Table of maximum zone-centre phonon frequency without LO shift and electronic permittivity for crystals that contain niobium

Calculated data: maximum zone-centre phonon frequency without LO shift and electronic permittivity of 11 crystals that contain niobium. Method: r2SCAN+D3(BJ)-ATM. Program: the unnamed code. Mean atomic mass does not depend on the calculations. The formula fixes it.

```
crystal,structure,mean atomic mass (u),"max. phonon at Γ, no LO shift (cm⁻¹)",electronic relative permittivity
Sr2LaNbO6,Fm-3m,50.30,850.48,4.2
Sr2NbInO6,Fm-3m,47.90,866.29,4.2
CsKNb2O6,R3m,45.38,860.53,4.7
Sr2NbGaO6,Fm-3m,43.39,858.47,4.4
Sr2ScNbO6,Fm-3m,40.91,867.73,4.5
RbKNb2O6,R3m,40.64,888.47,4.8
Sr2NbAlO6,Fm-3m,39.11,856.06,4.2
Nb2O5,C2/m,37.97,830.49,4.7
KNbO3,R3m,36.00,589.08,4.9
LiNbO2,P6_3/mmc,32.96,720.78,8.3
NbAlO4,Pbcn,30.65,862.61,5.0
```

Mean atomic mass and electronic permittivity tend to move in opposite directions. Where the mean atomic mass is higher, the electronic permittivity is mostly lower. CsKNb2O6 goes against this: its mean atomic mass is higher than that of Sr2NbAlO6 (45.38 u against 39.11 u), yet its electronic permittivity is higher (4.7 against 4.2). Down one group: Sr2NbAlO6 4.2, Sr2NbGaO6 4.4, Sr2NbInO6 4.2. The electronic permittivity does not change in one direction.